**Poisson's ratio, density of states near the Fermi level, lattice parameter c and Young's modulus, calculated for crystals of the NiAs type**

This table holds calculated Poisson's ratio, density of states near the Fermi level, lattice parameter c and Young's modulus for 10 crystals of the NiAs type. The method was PBEsol, and the program was the unnamed code.

| crystal | Poisson's ratio | DOS within 0.2 eV of the Fermi level (states/eV per atom) | c (Å) | Young's modulus (GPa) |
|---|---|---|---|---|
| NbN | 0.24 | 0.20 | 5.5088 | 528.0 |
| SiC | 0.22 | 0.11 | 4.7400 | 436.5 |
| PaN | 0.36 | 1.05 | 5.9952 | 173.1 |
| NiSb | 0.31 | 0.52 | 5.0731 | 148.6 |
| PtSb | 0.38 | 0.44 | 5.4655 | 97.6 |
| PdSb | 0.37 | 0.45 | 5.5702 | 95.5 |
| ThSi | 0.35 | 0.88 | 7.3053 | 69.3 |
| AuBi | 0.39 | 0.39 | 5.5312 | 58.5 |
| SiPb | 0.35 | 0.56 | 7.4226 | 50.5 |
| SmY | 0.24 | 4.39 | 11.6455 | 45.4 |

As a rule, though not in every case, the crystals with a larger lattice parameter c have a lower Young's modulus. NbN and NiSb go against this tendency. The lattice parameter c of NbN is 5.5088 Å and that of NiSb is 5.0731 Å, but the Young's modulus of NbN, 528.0 GPa, is higher than that of NiSb, 148.6 GPa. Young's modulus ranges from 45.4 GPa for SmY to 528.0 GPa for NbN.